Table of band gaps for crystals that contain antimony

For 8 crystals that contain antimony, the table gives the band gaps as calculated with PBEsol+U in VASP 6.6.1. The structures entering these calculations are those obtained earlier by relaxation with r2SCAN. The column of mean atomic mass follows from the chemical formula and was not calculated.

| crystal | band gap (eV) | mean atomic mass (u) |
|---|---|---|
| CuSbF4 (R-3m) | 2.70 | 43.5 |
| LiLaSb2O7 (I-4m2) | 0.20 | 45.6 |
| CaMnSbF (P4/nmm) | 0.76 | 58.9 |
| Sr2Ti2Sb2OF2 (I4/mmm) | 0.00 | 63.2 |
| SrMnSbF (P4/nmm) | 1.02 | 70.8 |
| BaMnSbF (P4/nmm) | 1.02 | 83.3 |
| NbFeSb (half-Heusler) | 0.54 | 90.2 |
| MnPbSbF (P4/nmm) | 0.22 | 100.7 |

Of the crystals in the table, CuSbF4 has the largest band gap, 2.70 eV, and Sr2Ti2Sb2OF2 the smallest band gap, 0.00 eV. Knowing the band gap of a crystal here says little about its mean atomic mass.